### Values of density of states near the Fermi level and volume per atom in a set of crystals of two elements

All entries in the table come from r2SCAN+rVV10 calculations in the unnamed code and give the density of states near the Fermi level and volume per atom of 13 crystals of two elements.

| crystal | structure | DOS within 0.2 eV of the Fermi level (states/eV per atom) | volume per atom (Å³) |
|---|---|---|---|
| TaO | Pm-3m | 0.261 | 12.34 |
| LiAg | CsCl type | 0.282 | 15.11 |
| TaC | zinc blende | 0.317 | 13.85 |
| ZnPt | CsCl type | 0.435 | 13.96 |
| NbSe2 | CdI2 type | 0.595 | 22.02 |
| CO2 | fluorite | 0.630 | 7.34 |
| Ti5Cu3 | P4/mmm | 0.784 | 14.81 |
| IrRu3 | P6_3/mmc | 0.830 | 13.55 |
| Mn3Ir | P6_3/mmc | 1.029 | 11.30 |
| Th2Cu | I4/mcm | 1.037 | 25.03 |
| PdRu3 | Cu3Au type | 1.115 | 13.68 |
| V7Cu | I4/mmm | 1.123 | 12.94 |
| FeNi | CsCl type | 1.330 | 11.37 |

CO2 sits at the bottom of the volume per atom range with 7.34 Å³, and Th2Cu at the top with 25.03 Å³. The table shows no clear relation between volume per atom and density of states near the Fermi level. Averaged over the 3 crystals that contain copper, the volume per atom is 17.59 Å³, against 13.45 Å³ for the rest. For TaC and PdRu3, the volume per atom is almost the same, 13.85 Å³ and 13.68 Å³, whereas the density of states near the Fermi level is clearly different, 0.317 states/eV per atom and 1.115 states/eV per atom.